Calculations with r2SCAN in VASP 6.6.1 give the density of states near the Fermi level and Fermi velocity of the 19 crystals of four elements shown in the table. The geometries used here come from an earlier relaxation with PBE. The mean atomic mass column is derived from the formula of each crystal, not calculated.

| crystal | structure | DOS within 0.2 eV of the Fermi level (states/eV per atom) | mean Fermi velocity (×10⁵ m/s) | mean atomic mass (u) |
|---|---|---|---|---|
| GaNiPtRe | F-43m | 0.778 | 2.9 | 127 |
| NiAgAsBr | R3m | 0.673 | 3.2 | 80 |
| MgCuPI | Pmm2 | 0.466 | 3.3 | 61 |
| TiCoNiAg | P4mm | 0.418 | 3.6 | 68 |
| TiCrCN | R3m | 0.360 | 3.9 | 31 |
| TaAlWC | R3m | 0.703 | 3.9 | 101 |
| NbWSiC | R3m | 0.767 | 4.0 | 79 |
| TaCoIrRu | Pmmm | 0.761 | 4.1 | 133 |
| TiTaSiC | R3m | 0.553 | 4.6 | 67 |
| HfNbCN | P3m1 | 0.153 | 4.8 | 74 |
| GaNiAgPd | Cm | 0.471 | 5.5 | 86 |
| TiNbCN | R3m | 0.343 | 6.4 | 42 |
| NbWCN | R3m | 0.333 | 6.4 | 76 |
| MnCoNiSn | F-43m | 0.236 | 7.4 | 73 |
| MnCoNiPb | F-43m | 0.225 | 7.6 | 95 |
| TiNbCN | P4/mmm | 0.361 | 7.7 | 42 |
| TaNbCN | R3m | 0.271 | 8.1 | 75 |
| SiSnPbC | P3m1 | 0.306 | 8.3 | 92 |
| HfTaCN | P4/mmm | 0.317 | 9.1 | 96 |

A higher density of states near the Fermi level mostly goes with a lower Fermi velocity in this table. An exception: TiNbCN (P4/mmm) has a higher density of states near the Fermi level than HfNbCN (0.361 states/eV per atom and 0.153 states/eV per atom), but the Fermi velocity of TiNbCN (P4/mmm), 7.7 ×10⁵ m/s, is higher than that of HfNbCN, 4.8 ×10⁵ m/s.

These results say nothing about whether each crystal can be made, and some of the crystals are known only from calculations.